## Calculated mean nearest-neighbour distances for crystals that contain copper

Below are 10 crystals that contain copper. Their mean nearest-neighbour distances come from CHGNet 0.3.0 calculations carried out in the chgnet package. Unlike the other columns, the mean atomic mass comes directly from the formula, not from the calculations.

```
crystal             mean atomic mass (u)  mean nearest-neighbour distance (Å)
CaCuF4 (I4/mcm)                       30                                2.000
CuO (P4_2/mmc)                        40                                1.953
AlCu (R-3m)                           45                                2.570
AlCu (P-1)                            45                                2.478
La2CuO4 (I4/mmm)                      58                                2.221
Cr2CuSe4 (spinel)                     69                                2.435
YCu (CsCl type)                       76                                3.003
Ga2CuAgSe4 (I-4)                      78                                2.469
CdCu2SnTe4 (I-42m)                   109                                2.667
CuAu (Pmma)                          130                                2.682
```

The mean nearest-neighbour distance and the mean atomic mass tend to rise together: a larger mean nearest-neighbour distance usually means a higher mean atomic mass. The tendency does not hold for AlCu (R-3m) and Cr2CuSe4. Although AlCu (R-3m) has the larger mean nearest-neighbour distance, 2.570 Å compared with 2.435 Å, its mean atomic mass of 45 u is lower than the 69 u of Cr2CuSe4. A second case of this kind involves YCu and CdCu2SnTe4. Here YCu has the larger mean nearest-neighbour distance (3.003 Å versus 2.667 Å), and still the mean atomic mass of YCu, 76 u, is lower than that of CdCu2SnTe4, 109 u. The mean nearest-neighbour distance ranges from 1.953 Å for CuO to 3.003 Å for YCu.